Crystals that contain barium compared by density, formation energy, density of states near the Fermi level and volume per atom

Here are 9 crystals that contain barium with their density, formation energy, density of states near the Fermi level and volume per atom. The values come from optB86b-vdW calculations run in VASP.

| crystal | density (g/cm³) | formation energy (eV/atom) | DOS within 0.2 eV of the Fermi level (states/eV per atom) | volume per atom (Å³) |
|---|---|---|---|---|
| BaNi2As2 (I4/mmm) | 6.794 | -0.69 | 0.758 | 19.8 |
| BaRh2As2 (I4/mmm) | 7.756 | -0.82 | 0.665 | 21.1 |
| Ba2RuBO6 (Fm-3m) | 7.065 | -1.87 | 0.420 | 11.3 |
| BaRu2As2 (I4/mmm) | 7.691 | -0.67 | 0.363 | 21.1 |
| Ba2GePbO6 (P4/mmm) | 7.516 | -2.13 | 0.350 | 14.4 |
| BaZnSi (P6_3/mmc) | 4.826 | -0.43 | 0.295 | 26.5 |
| Ba2AlRuO6 (Fm-3m) | 6.728 | -2.54 | 0.251 | 12.3 |
| Ba2GeSnO6 (P4/mmm) | 7.012 | -2.43 | 0.137 | 13.3 |
| BaZn2As2 (I4/mmm) | 6.083 | -0.68 | 0.048 | 22.8 |

As a rule, a higher formation energy goes along with a larger volume per atom in this table, though it doesn't hold for every pair. It doesn't hold for Ba2RuBO6 and Ba2GeSnO6. With -1.87 eV/atom against -2.43 eV/atom, Ba2RuBO6 has the higher formation energy of the two, yet its volume per atom (11.3 Å³) is smaller than that of Ba2GeSnO6 (13.3 Å³). Taking the 4 crystals that contain oxygen as one group, their mean volume per atom is 12.8 Å³, while the other crystals average 22.3 Å³. The largest volume per atom here belongs to BaZnSi, at 26.5 Å³. The smallest volume per atom belongs to Ba2RuBO6, at 11.3 Å³.